## Calculated density of states near the Fermi level and work function for films that contain barium

Table of density of states near the Fermi level and work function, calculated with r2SCAN in VASP, covering 12 films that contain barium. Structures were relaxed beforehand with PBEsol.

```
crystal,crystal structure,film,DOS within 0.2 eV of the Fermi level (states/eV per atom),work function (eV)
BaSi2(11-20),P6/mmm,12.3 Å,0.34,3.02
Ba2CoPdAs2(11-20),–,"9 Å, Co at the surface",0.43,3.08
Ba2NiPdAs2(11-20),–,"9 Å, Ni at the surface",0.92,3.13
BaMo3Te3(0001),–,"11 Å, Ba at the surface",0.49,3.25
BaPdAs(11-20),–,"9 Å, Pd at the surface",0.70,3.27
BaAl4(100),I4/mmm,11.3 Å,0.38,3.50
BaPtSi3(100),I4mm,4.4 Å,0.48,3.53
BaIn2SiGe(100),I4mm,9.2 Å,0.46,3.74
BaNiS2(100),P4/nmm,6.5 Å,0.71,3.96
Ba2TiMnSe6(10-10),–,"12 Å, Se at the surface",0.24,4.16
BaRu2P2(101),I4/mmm,11.4 Å,0.49,4.24
BaNi2As2(001),C2/m,3.9 Å,0.46,4.48
```

The highest density of states near the Fermi level in the table is that of Ba2NiPdAs2(11-20) (0.92 states/eV per atom), the lowest that of Ba2TiMnSe6(10-10) (0.24 states/eV per atom). In this table the density of states near the Fermi level and the work function show no clear relation.